### Calculated elastic constant C44 and estimated Vickers hardness for crystals that contain phosphorus

I ran 17 crystals that contain phosphorus through SIESTA 5.4.2 at the PBEsol level. The table gives their elastic constant C44 and estimated Vickers hardness.

```
crystal      structure  C44 (GPa)  estimated Vickers hardness (GPa)
AlInP2           P-4m2      49.35                              5.72
AlGa2SbP2         P3m1      34.98                              5.81
In4Sb3P          P-43m      28.46                              3.38
Al2SbP            P3m1      27.42                              5.16
Al3As2P          I-4m2      53.67                              6.24
In2AsP           P-4m2      37.49                              4.27
InBP2            P-4m2      69.47                              8.52
AlIn2P3          I-4m2      46.76                              5.39
AlP        zinc blende      58.94                              6.87
Al3AsP2           P3m1      38.06                              6.53
Al3SbP2           P3m1      32.83                              5.78
BP                R-3m     136.93                             23.32
GaP        zinc blende      67.03                              8.02
In3AsP2           P3m1      26.12                              4.52
GaInP2            P3m1      31.40                              5.76
GaBP2            P-4m2      99.20                             12.56
Al2AsP             R3m      37.23                              6.37
```

The elastic constant C44 ranges from 26.12 GPa for In3AsP2 to 136.93 GPa for BP. If you sort by elastic constant C44, the estimated Vickers hardness mostly rises along with it. A higher elastic constant C44 tends to mean a higher estimated Vickers hardness.

Al2AsP and AlInP2 are a counterexample. With 49.35 GPa against 37.23 GPa, AlInP2 has the higher elastic constant C44. But its estimated Vickers hardness is lower: 5.72 GPa, against 6.37 GPa for Al2AsP. The mean elastic constant C44 is 101.87 GPa for the 3 crystals that contain boron. For all others it is 40.70 GPa.